### Table of density and volume per atom for crystals that contain titanium

Calculations with rev-vdW-DF2, carried out in CP2K 2026.2, gave the density and volume per atom of 14 crystals that contain titanium shown in the table. The mean atomic mass was not calculated but followed directly from the formula of each crystal.

\begin{tabular}{lrrr}
\hline
crystal & mean atomic mass (u) & density (g/cm³) & volume per atom (Å³) \\
\hline
ZrTiTeSe3 (P2\_1/m) & 83.93 & 5.6 & 25.038 \\
TiWTe2S2 (P3m1) & 91.84 & 6.8 & 22.532 \\
TiPtSe4 (C2/m) & 93.14 & 7.0 & 22.192 \\
TiSnS4 (C2/m) & 49.14 & 3.8 & 21.250 \\
TiPtSe2S2 (C2/m) & 77.50 & 6.1 & 21.064 \\
TiTaVGe3 (Imm2) & 82.94 & 8.0 & 17.228 \\
TiTaW2 (Cmm2) & 149.12 & 15.0 & 16.500 \\
Ti3Ga (P6\_3/mmc) & 53.33 & 5.5 & 16.078 \\
TiW2 (Fmmm) & 138.52 & 14.4 & 15.930 \\
Ti2AlMo (Heusler) & 54.67 & 5.7 & 15.851 \\
TiPd3 (Cu3Au type) & 91.78 & 10.2 & 14.892 \\
SrTiO3 (cubic perovskite) & 36.70 & 5.0 & 12.114 \\
Ti2NbN3 (Immm) & 38.44 & 6.4 & 9.909 \\
TiMoN2 (P4/mmm) & 42.96 & 7.2 & 9.864 \\
\hline
\end{tabular}

In most cases, a higher density was accompanied by a higher mean atomic mass. The trend was broken by TiMoN2 and ZrTiTeSe3: although the density was higher for TiMoN2 (7.2 g/cm³) than for ZrTiTeSe3 (5.6 g/cm³), the mean atomic mass of TiMoN2 was lower, at 42.96 u against 83.93 u. Despite having heavier atoms, ZrTiTeSe3 is less dense than TiMoN2. Its atoms occupy 25.038 Å³ each, compared with 9.864 Å³ for TiMoN2, and this accounts for the difference. Averaged over the 3 crystals that contain tungsten, the density was 12.1 g/cm³, whereas the average over the rest was 6.4 g/cm³.